### Calculated formation energy, mean nearest-neighbour distance and minimum direct gap of crystals that contain zinc

We report the formation energy, mean nearest-neighbour distance and minimum direct gap of 21 crystals that contain zinc, calculated at the PBE+D3(BJ) level with SIESTA 5.4.2.

| crystal | structure | formation energy (eV/atom) | mean nearest-neighbour distance (Å) | minimum direct gap (eV) |
|---|---|---|---|---|
| ZnS | zinc blende | -0.870 | 2.3437 | 2.37 |
| MgZn3Te4 | Pmm2 | -0.353 | 2.6854 | 1.52 |
| MgZnGe2O6 | R3 | -1.856 | 1.9261 | 2.75 |
| ZnBi2Se4 | R-3m | -0.433 | 2.7996 | 0.23 |
| Zn6Te4SeS | C222 | -0.383 | 2.5274 | 1.16 |
| ZnS | wurtzite | -0.866 | 2.3441 | 2.45 |
| MgZn3TeS3 | P3m1 | -0.824 | 2.3998 | 0.45 |
| MgZnS10 | C2/m | -0.225 | 2.1698 | 0.82 |
| MgZnO2 | R-3m | -2.202 | 2.1205 | 2.93 |
| ZnS | P3m1 | -0.869 | 2.3436 | 2.38 |
| Zn3CdO4 | Cm | -1.338 | 2.0136 | 0.47 |
| Mg3Zn2Se5 | Immm | -0.985 | 2.6625 | 0.69 |
| Zn4CdSe5 | I-4m2 | -0.566 | 2.4932 | 1.18 |
| MgZn3O4 | P-43m | -1.890 | 1.9816 | 1.44 |
| Mg3Zn2O5 | Immm | -2.437 | 2.1102 | 3.04 |
| Mg3Zn2S5 | Immm | -1.351 | 2.5352 | 1.47 |
| ZnCdTe2 | R3m | -0.255 | 2.7085 | 0.84 |
| Zn10TeSe8S | Cm | -0.574 | 2.4306 | 1.11 |
| Zn4SeS3 | P3m1 | -0.856 | 2.3357 | 1.85 |
| ZnO | P4_2/mnm | -1.424 | 1.9577 | 1.02 |
| ZnHgSeS | P3m1 | -0.446 | 2.4408 | 0.43 |

The largest mean nearest-neighbour distance in the table belongs to ZnBi2Se4 (2.7996 Å), the smallest to MgZnGe2O6 (1.9261 Å). The data show a tendency for mean nearest-neighbour distance to be larger where formation energy is higher.

Compared with Mg3Zn2Se5, MgZnS10 has a higher formation energy (-0.225 eV/atom versus -0.985 eV/atom) and yet a smaller mean nearest-neighbour distance (2.1698 Å versus 2.6625 Å). Nearly the same formation energy (-1.338 eV/atom, -1.351 eV/atom) does not imply similar mean nearest-neighbour distance, as Zn3CdO4 (2.0136 Å) and Mg3Zn2S5 (2.5352 Å) show.